## Crystals of space group P6/mmm and their calculated volume per atom and density

The following table holds 7 crystals of space group P6/mmm. For each of them the volume per atom and density were calculated with PBE, and the program used was VASP 6.6.1.

```
crystal,volume per atom (Å³),density (g/cm³)
Ge2As,19.5,6.2
Li2TiO2,9.8,3.2
Mg3Zn2O,20.2,3.0
BaOs2,21.2,13.5
BiN,24.2,7.6
Al3B2Sb,16.3,3.8
Li2AlO,11.7,2.0
```

If we compare two crystals, the one with the higher density will in most cases also have the larger volume per atom. Al3B2Sb and Mg3Zn2O go against this. Although Al3B2Sb has the higher density of the two (3.8 g/cm³ and 3.0 g/cm³), its volume per atom of 16.3 Å³ is smaller than the 20.2 Å³ of Mg3Zn2O. Dividing the mean atomic mass (in u) by the volume per atom (in Å³) and multiplying by 1.6605 gives the density in g/cm³. If we take the 3 crystals that contain oxygen, their density averages 2.7 g/cm³. For the rest of the table the average is 7.8 g/cm³.

With PBE, calculated volumes tend to be a little larger than measured ones, which makes the densities a little too low.